The rows hold 11 crystals that contain silicon. Their net spin moments per atom are calculated values, obtained with HSE06 in VASP 6.6.1. The geometries come from an earlier relaxation with r2SCAN. The mean atomic masses need no calculation. The formulas fix them.

```
crystal    structure  mean atomic mass (u)  net moment per atom (μB)
Cu3Si4O12       Im-3                 26.05                      0.05
MnSiO3           R-3                 26.20                      0.00
Ti2CrSiC4       P3m1                 27.98                      0.25
Cu2SiO4        I-42m                 31.31                      0.29
TiWSi2O8        Pmm2                 34.66                      0.00
TiWSi2O8        Imm2                 34.66                      0.00
LuTiSi2O7       C2/c                 35.55                      0.09
Cu6SiO8        F-43m                 35.82                      0.40
AlCo5Si4      P4/mmm                 43.40                      0.42
CoSi       CsCl type                 43.51                      0.47
VPtSi           Pnma                 91.37                      0.41
```

Mean atomic mass and net spin moment per atom go together, as a rule. A higher mean atomic mass mostly comes with a larger net spin moment per atom. One exception is TiWSi2O8 (Pmm2). Its mean atomic mass is higher than that of Ti2CrSiC4, 34.66 u against 27.98 u. Yet its net spin moment per atom is smaller, 0.00 μB against 0.25 μB.

A further exception: TiWSi2O8 (Imm2) has a higher mean atomic mass than Cu3Si4O12 (34.66 u vs. 26.05 u), but its net spin moment per atom is smaller (0.00 μB vs. 0.05 μB). Averaged over the 7 crystals that contain oxygen, the net spin moment per atom is 0.12 μB. Over all other crystals it is 0.39 μB. The mean atomic mass of LuTiSi2O7 is 35.55 u, that of Cu6SiO8 is 35.82 u, nearly the same. The net spin moment per atom is 0.09 μB for LuTiSi2O7 but 0.40 μB for Cu6SiO8.

A calculation like this says nothing about synthesis. Some of these crystals exist only on paper.